Computed band gaps of crystals that contain sodium

For 7 crystals that contain sodium, the band gaps were calculated at the HSE06 level in VASP. The results are tabulated below. The structures were not relaxed in these runs. They had been relaxed earlier with PBE. No calculation was needed for the mean atomic mass, which followed from the formula.

```
crystal,mean atomic mass (u),band gap (eV)
Na2SeO4 (Fddd),27,5.27
Cs2NaGaF6 (Fm-3m),47,7.98
BaNaTiBiO6 (F-43m),51,1.94
NaScTeS (R3m),57,1.39
NaTiCu3Se4 (P-43m),64,2.42
Rb5NaSe3 (P-62m),76,1.88
NaTl2Bi (Heusler),160,0.00
```

As a rule, where the band gap was larger, the mean atomic mass was lower. The trend did not hold for Cs2NaGaF6 compared with Na2SeO4. Although Cs2NaGaF6 had the larger band gap (7.98 eV versus 5.27 eV), its mean atomic mass (47 u) was higher than that of Na2SeO4 (27 u). Of all entries, Cs2NaGaF6 had the largest band gap (7.98 eV) and NaTl2Bi the smallest (0.00 eV). Whether each of these crystals could be synthesised was outside what the calculations showed. Some had been proposed only on paper.